The values in the table are not measured but calculated: mean nearest-neighbour distance, electron affinity, minimum direct gap and surface energy for 11 films with (11-20) faces, obtained with PBEsol in VASP.

| crystal | crystal structure | film | mean nearest-neighbour distance (Å) | electron affinity (eV) | minimum direct gap (eV) | surface energy (J/m²) |
|---|---|---|---|---|---|---|
| Al2Ga3P5(11-20) | R3m | 5.8 Å | 2.3375 | 5.2 | 0.46 | 1.0 |
| ZnGeN2(11-20) | R3m | 9.6 Å | 1.8475 | 5.0 | 0.34 | 1.3 |
| MgPbSeS(11-20) | P-6m2 | 5.9 Å | 2.6346 | 4.4 | 0.48 | 0.6 |
| TaCuO3(11-20) | R-3c | 7.8 Å | 1.8788 | 4.4 | 1.36 | 1.1 |
| SnPbTe2(11-20) | R-3m | 9.0 Å | 2.9831 | 4.0 | 0.66 | 0.3 |
| Al4GaP5(11-20) | R3m | 3.9 Å | 2.2912 | 3.9 | 2.23 | 0.8 |
| Al2PN(11-20) | P3m1 | 6.9 Å | 1.9643 | 3.8 | 1.48 | 0.5 |
| LiNbO3(11-20) | R-3 | 7.8 Å | 1.8898 | 3.3 | 3.82 | 1.0 |
| LaZnAgAs2(11-20) | P3m1 | 8.6 Å | 2.6025 | 3.2 | 0.72 | 0.8 |
| GaBN2(11-20) | P3m1 | 7.2 Å | 1.6034 | 3.2 | 2.11 | 0.7 |
| AlBiO3(11-20) | R3c | 5.4 Å | 1.8674 | 2.1 | 2.49 | 0.8 |

Here the minimum direct gap and the electron affinity tend to move in opposite directions. Not every pair follows this. Although Al4GaP5(11-20) has a larger minimum direct gap than LaZnAgAs2(11-20) (2.23 eV against 0.72 eV), its electron affinity is larger (3.9 eV against 3.2 eV). Of the crystals in the table, LiNbO3(11-20) has the largest minimum direct gap, 3.82 eV, and ZnGeN2(11-20) the smallest, 0.34 eV. Averaged over the 3 crystals that contain oxygen, the minimum direct gap is 2.56 eV, against 1.06 eV for the remaining crystals.